# Table of minimum direct gaps for crystals that contain nitrogen

The following values of minimum direct gaps for 7 crystals that contain nitrogen are calculated, not measured. The calculations used r2SCAN+SOC as implemented in the unnamed plane-wave code. All structures used here had previously been relaxed with PBE. Mean atomic masses are taken from the chemical formula rather than from the calculations.

| crystal | structure | mean atomic mass (u) | minimum direct gap (eV) |
|---|---|---|---|
| Ga2In3N5 | R3m | 55.39 | 0.2 |
| ScInN2 | P4/mmm | 46.95 | 1.2 |
| Al2In3N5 | R3m | 46.85 | 0.7 |
| Y2Sc2InN5 | C2/m | 45.26 | 1.7 |
| In3B2N5 | R3m | 43.61 | 0.7 |
| GaN | wurtzite | 41.87 | 2.1 |
| AlN | wurtzite | 20.49 | 4.7 |

The minimum direct gap is largest for AlN, at 4.7 eV, and smallest for Ga2In3N5, at 0.2 eV. Crystals with a larger minimum direct gap generally have a lower mean atomic mass, though not without exception. ScInN2 and In3B2N5 run against this trend. The minimum direct gap of ScInN2 is larger (1.2 eV versus 0.7 eV), while its mean atomic mass is higher (46.95 u versus 43.61 u).